We calculated the density and mean nearest-neighbour distance of 9 crystals of space group R3m that contain oxygen with rev-vdW-DF2, using Quantum ESPRESSO 7.5. The results are collected in the table. The mean atomic mass in the table is not a result of the calculations. It follows directly from the formula.

| crystal | mean atomic mass (u) | density (g/cm³) | mean nearest-neighbour distance (Å) |
|---|---|---|---|
| Bi2TeO2 | 115.51 | 8.84 | 2.57 |
| InPO3 | 38.76 | 5.36 | 1.69 |
| Zn3GeO4 | 41.60 | 5.52 | 1.99 |
| AlGaO3 | 28.94 | 4.64 | 1.86 |
| LiPO3 | 17.18 | 1.82 | 1.57 |
| NiSO | 35.58 | 4.44 | 2.05 |
| AgPO3 | 37.37 | 4.53 | 1.69 |
| NaPO3 | 20.39 | 2.34 | 1.66 |
| ZnSnO3 | 46.42 | 6.38 | 2.05 |

The mean nearest-neighbour distance ranges from 1.57 Å for LiPO3 to 2.57 Å for Bi2TeO2. There is a tendency for the mean nearest-neighbour distance to be larger when the mean atomic mass is higher. One exception is InPO3. Its mean atomic mass is higher than that of NiSO (38.76 u against 35.58 u), and still its mean nearest-neighbour distance, at 1.69 Å, is smaller than that of NiSO, at 2.05 Å.